Density of states near the Fermi level and distance to the site's neighbours in a set of point defects in crystals that contain silver

The table below lists the density of states near the Fermi level and distance to the site's neighbours of 16 point defects in crystals that contain silver, all calculated with PBEsol in VASP.

| crystal | crystal structure | defect | DOS within 0.4 eV of the Fermi level (states/eV per atom) | mean distance to neighbours (Å) |
|---|---|---|---|---|
| FeAgO2 | R-3m | 25% Mn | 0.54 | 1.92 |
| Al2CoAg | P4/mmm | 12.5% Ge, −2.4% biaxial strain in the (001) plane | 0.42 | 2.40 |
| SrAg4SbAs | R3m | Ge-doped, cell of 28 atoms | 0.20 | 2.67 |
| ScAgGe | P-62m | As-doped, cell of 27 atoms | 0.28 | 2.79 |
| MgAgSb | I-4m2 | Se-doped, +1.2% biaxial strain in the (001) plane, cell of 24 atoms | 0.18 | 2.83 |
| AlAgTe2 | R-3m | Sb-doped, cell of 28 atoms | 0.38 | 2.84 |
| Ta2Al5Ag | P4/mmm | Hg-doped, cell of 32 atoms | 0.55 | 2.89 |
| AgAu | R-3m | Cd-doped, cell of 32 atoms | 0.29 | 2.89 |
| Al5Ag | C2/m | Sn-doped, cell of 36 atoms | 0.37 | 2.94 |
| Ag | hcp | B-doped, cell of 36 atoms | 0.29 | 2.96 |
| Al3Ag | Cmmm | Pb-doped, cell of 32 atoms | 0.35 | 2.99 |
| AgInTe2 | R-3m | Hg-doped, cell of 28 atoms | 0.48 | 3.03 |
| Zr3Ag | P4/mmm | 8.33% Sc, −1% biaxial strain in the (001) plane | 1.25 | 3.07 |
| SrAg2Si2 | I4/mmm | La-doped, cell of 25 atoms | 0.30 | 3.32 |
| LaAgPb5 | P4/mmm | Zr-doped, cell of 28 atoms | 0.56 | 3.37 |
| Ba2Ag2BiP | P-6m2 | 25% Cs | 0.20 | 3.93 |

If we set the density of states near the Fermi level against the distance to the site's neighbours, no clear pattern emerges for these crystals.